## Computed minimum direct gap, ionisation energy, electron affinity and mean nearest-neighbour distance for films that contain aluminium

This table holds calculated minimum direct gap, ionisation energy, electron affinity and mean nearest-neighbour distance for 11 films that contain aluminium, obtained with r2SCAN in VASP 6.6.1.

| crystal | crystal structure | film | minimum direct gap (eV) | ionisation energy (eV) | electron affinity (eV) | mean nearest-neighbour distance (Å) |
|---|---|---|---|---|---|---|
| AlBN2(11-20) | P3m1 | 8.6 Å | 3.20 | 5.314 | 2.12 | 1.590 |
| Al2O3(100) | C2/m | 5.8 Å | 5.22 | 7.306 | 2.13 | 1.782 |
| Al4GaAsP4(010) | Cm | 7.8 Å | 1.82 | 5.862 | 4.20 | 2.338 |
| AlP(10-10) | wurtzite | 13.4 Å | 2.32 | 5.905 | 3.82 | 2.328 |
| AlGa4As5(11-20) | R3m | 6.0 Å | 0.80 | 5.343 | 4.80 | 2.439 |
| Sc3AlN4(010) | C2/m | 4.6 Å | 0.66 | 3.675 | 3.01 | 2.016 |
| Al3InN4(010) | Cm | 4.8 Å | 1.47 | 5.359 | 3.89 | 1.857 |
| Al2Ga3As5(100) | I-4m2 | 4.0 Å | 2.07 | 5.652 | 3.61 | 2.388 |
| Al3AsPN(010) | Imm2 | 5.5 Å | 0.69 | 4.814 | 4.57 | 2.115 |
| Al2AsP(110) | Pmn2_1 | 10.2 Å | 2.18 | 5.752 | 3.71 | 2.349 |
| GaAlN2(100) | Pca2_1 | 8.2 Å | 2.62 | 5.829 | 3.31 | 1.835 |

- Where the minimum direct gap was larger, the ionisation energy was usually higher too.
- This did not hold for AlBN2(11-20) and Al4GaAsP4(010). AlBN2(11-20) had a larger minimum direct gap (3.20 eV, against 1.82 eV for Al4GaAsP4(010)), and yet its ionisation energy was lower: 5.314 eV against 5.862 eV.
- Of all entries, the minimum direct gap was largest for Al2O3(100) (5.22 eV) and smallest for Sc3AlN4(010) (0.66 eV).